### Elastic constant C11 and elastic constant C12, computed for crystals of four elements

So what's in the table: 14 crystals of four elements, with elastic constant C11 and elastic constant C12 for each, worked out using PET-OMAD-S in UPET.

```
crystal      structure  C11 (GPa)  C12 (GPa)
Ga2InBiSb2        P3m1       74.3      29.14
YMg2PC            P4mm      188.6      33.71
Ga3In2SbAs4        R3m       95.6      34.79
MgHg4Te4Se         R3m       61.0      34.97
Zn2SiSnBi4         I-4       56.4      35.32
In4B2Sb3P3        P3m1      101.5      43.46
Al2SbP2N         I-4m2      124.3      49.91
GaB2SbAs2         P3m1      165.6      52.20
K2TaAsO6         Fm-3m      394.4      80.98
HfTi3CN3         Pm-3m      562.0      95.44
Nb2Si4Ge3C3       P3m1      173.6     111.39
Ta4V6SiGe        P-3m1      276.4     135.13
ScGaIn2N4         R-3m      327.1     148.22
TiRuWC           P-6m2      448.0     156.39
```

In most cases, a crystal with a higher elastic constant C12 also has a higher elastic constant C11. One exception is In4B2Sb3P3 against YMg2PC: In4B2Sb3P3 has the higher elastic constant C12 (43.46 GPa versus 33.71 GPa), but its elastic constant C11 is lower, 101.5 GPa versus 188.6 GPa.

The range of elastic constant C11 runs from 56.4 GPa for Zn2SiSnBi4 up to 562.0 GPa for HfTi3CN3. If you split off the 4 crystals that contain carbon, their average elastic constant C11 is 343.1 GPa, compared with 167.7 GPa for the others.